## Crystals that contain nitrogen: elastic constant C13 and refractive index

Listed below are 11 crystals that contain nitrogen together with their elastic constant C13 and refractive index. All values were calculated with PBEsol using the unnamed plane-wave code.

```
crystal           C13 (GPa)  long-wavelength refractive index
ScAl2InN4 (I-4)      143.51                             2.454
MgGeN2 (I-42d)       135.56                             2.272
ScAlN2 (P3m1)        132.00                             2.435
Al4InN5 (R-3m)        76.36                             2.455
YScGaN3 (P3m1)       100.18                             3.127
Sc4InN5 (I4/m)       120.58                             3.168
Al5AsN4 (I-4)        126.08                             2.517
GaAlN2 (R3m)          37.05                             2.286
Zr3Si3N8 (R3)         87.62                             2.683
Sc2GaN3 (P-3m1)      102.15                             3.115
MgZn3C4N8 (R-3m)      79.38                             2.145
```

For ScAl2InN4, an elastic constant C13 of 143.51 GPa is calculated, which is the highest in the table. The lowest elastic constant C13 is that of GaAlN2, 37.05 GPa. Between refractive index and elastic constant C13, no clear connection can be made out for these crystals. Although the refractive index is nearly the same for MgGeN2 (2.272) and GaAlN2 (2.286), their elastic constant C13 is not: 135.56 GPa for MgGeN2, 37.05 GPa for GaAlN2. Among the listed crystals, 3 contain gallium. Their mean elastic constant C13 is 79.79 GPa, against 112.64 GPa for the others.